A table of calculated volume per atom and maximum zone-centre phonon frequency without LO shift for crystals that contain indium

Calculations with MACE-MPA-0 in MACE gave the volume per atom and maximum zone-centre phonon frequency without LO shift for 12 crystals that contain indium, which are tabulated below.

\begin{tabular}{lrrr}
\hline
crystal & structure & volume per atom (Å³) & max. phonon at Γ, no LO shift (cm⁻¹) \\
\hline
Cs2InAgBr6 & Fm-3m & 35.54 & 160 \\
InGe2Sb3Se8 & C222 & 26.28 & 169 \\
ScInTe2Se & P2/m & 27.61 & 182 \\
SrIn2As2 & P6\_3/mmc & 29.37 & 184 \\
Ga2InSb3 & C222\_1 & 31.78 & 200 \\
GaIn6As7 & R3 & 28.85 & 226 \\
Al3Ga2InSb6 & Pm & 30.83 & 293 \\
CsInSO & Pmm2 & 28.20 & 334 \\
GaInAsP & Pmn2\_1 & 25.12 & 335 \\
AlIn4As2P3 & Cm & 26.42 & 395 \\
La2InRuO6 & I4/m & 13.43 & 630 \\
Al2Ga3InN6 & P-4m2 & 11.95 & 759 \\
\hline
\end{tabular}

- The volume per atom ranged from 11.95 Å³ for Al2Ga3InN6 to 35.54 Å³ for Cs2InAgBr6.
- The maximum zone-centre phonon frequency without LO shift tended to fall as the volume per atom rose.
- The comparison of Al3Ga2InSb6 with InGe2Sb3Se8 ran counter to this: a volume per atom of 30.83 Å³ against 26.28 Å³ came with a maximum zone-centre phonon frequency without LO shift of 293 cm⁻¹ against 169 cm⁻¹, so the maximum zone-centre phonon frequency without LO shift of Al3Ga2InSb6 was higher.

It should be kept in mind that such calculations did not determine whether each of these crystals can be made, as some are purely hypothetical.